For 11 crystals of space group R-3m that contain oxygen we have calculated the bulk modulus and maximum zone-centre phonon frequency without LO shift with SevenNet-l3i5, and the runs were done in SevenNet 0.13.0. The results are tabulated below.

| crystal | bulk modulus (GPa) | max. phonon at Γ, no LO shift (cm⁻¹) |
|---|---|---|
| Ba2CuO2F | 40.9 | 621.2 |
| RbBiO2 | 64.1 | 371.0 |
| BaPd4O8 | 69.3 | 541.3 |
| Li4NbZn3O8 | 92.7 | 630.6 |
| In2CO | 104.7 | 384.6 |
| LaTaTe2O2 | 111.4 | 634.1 |
| LaTaSe2O2 | 113.7 | 620.3 |
| LaTaS2O2 | 129.3 | 626.4 |
| Hf2CO | 199.5 | 619.9 |
| Zr2Hf2TiO10 | 240.6 | 642.1 |
| ZrNbO4 | 246.8 | 533.3 |

The bulk modulus is highest for ZrNbO4 (246.8 GPa) and lowest for Ba2CuO2F (40.9 GPa). No obvious pattern links the bulk modulus of these crystals to their maximum zone-centre phonon frequency without LO shift. With just one element replaced by the next in its group, the bulk modulus goes down step by step: LaTaS2O2 129.3 GPa, LaTaSe2O2 113.7 GPa, LaTaTe2O2 111.4 GPa. A caution: some of these crystals exist only on paper, and calculations like these cannot show whether they can be made.